## Calculated densities of states near the Fermi level for crystals that contain tantalum

I calculated the densities of states near the Fermi level of 16 crystals that contain tantalum with PBEsol, using GPAW 26.7.0 with local orbitals, and the table lists the results. Mean atomic masses are taken from the formula of each crystal. They are not calculated results.

```json
[
  {"crystal": "TaN", "structure": "NiAs type", "mean atomic mass (u)": 97.5, "DOS within 0.2 eV of the Fermi level (states/eV per atom)": 0.24},
  {"crystal": "TaSiC2", "structure": "Pmm2", "mean atomic mass (u)": 58.3, "DOS within 0.2 eV of the Fermi level (states/eV per atom)": 0.34},
  {"crystal": "TaGeSnC", "structure": "P3m1", "mean atomic mass (u)": 96.1, "DOS within 0.2 eV of the Fermi level (states/eV per atom)": 0.66},
  {"crystal": "Ta2GaC", "structure": "P6_3/mmc", "mean atomic mass (u)": 110.9, "DOS within 0.2 eV of the Fermi level (states/eV per atom)": 0.37},
  {"crystal": "Ta2B", "structure": "I4/mcm", "mean atomic mass (u)": 124.2, "DOS within 0.2 eV of the Fermi level (states/eV per atom)": 0.47},
  {"crystal": "TaVSe5", "structure": "I4mm", "mean atomic mass (u)": 89.5, "DOS within 0.2 eV of the Fermi level (states/eV per atom)": 0.66},
  {"crystal": "ZrTaWC3", "structure": "P3m1", "mean atomic mass (u)": 82.0, "DOS within 0.2 eV of the Fermi level (states/eV per atom)": 0.34},
  {"crystal": "Ta2Si", "structure": "I4/mcm", "mean atomic mass (u)": 130.0, "DOS within 0.2 eV of the Fermi level (states/eV per atom)": 0.55},
  {"crystal": "TaNbCo6", "structure": "P4/mmm", "mean atomic mass (u)": 78.4, "DOS within 0.2 eV of the Fermi level (states/eV per atom)": 0.98},
  {"crystal": "Ta2Si3Ge", "structure": "C2", "mean atomic mass (u)": 86.5, "DOS within 0.2 eV of the Fermi level (states/eV per atom)": 0.32},
  {"crystal": "TaVS5", "structure": "I4mm", "mean atomic mass (u)": 56.0, "DOS within 0.2 eV of the Fermi level (states/eV per atom)": 0.59},
  {"crystal": "TaPt2Te6", "structure": "C2/m", "mean atomic mass (u)": 148.5, "DOS within 0.2 eV of the Fermi level (states/eV per atom)": 0.50},
  {"crystal": "TaNbCo2Ru2", "structure": "Imm2", "mean atomic mass (u)": 99.0, "DOS within 0.2 eV of the Fermi level (states/eV per atom)": 1.33},
  {"crystal": "TaB2", "structure": "P6/mmm", "mean atomic mass (u)": 67.5, "DOS within 0.2 eV of the Fermi level (states/eV per atom)": 0.31},
  {"crystal": "TaSi3SnC3", "structure": "P3m1", "mean atomic mass (u)": 52.5, "DOS within 0.2 eV of the Fermi level (states/eV per atom)": 0.49},
  {"crystal": "Li2TaNbSe6", "structure": "P4/m", "mean atomic mass (u)": 76.2, "DOS within 0.2 eV of the Fermi level (states/eV per atom)": 0.27}
]
```

- The density of states near the Fermi level ranges from 0.24 states/eV per atom for TaN to 1.33 states/eV per atom for TaNbCo2Ru2.
- Sorting the crystals by density of states near the Fermi level brings no clear order into their mean atomic mass.
- Among the crystals that contain niobium, 3 in all, the density of states near the Fermi level averages 0.86 states/eV per atom. The remaining crystals average 0.45 states/eV per atom.

These calculations say nothing about whether each crystal can be made. Some of them exist only on paper.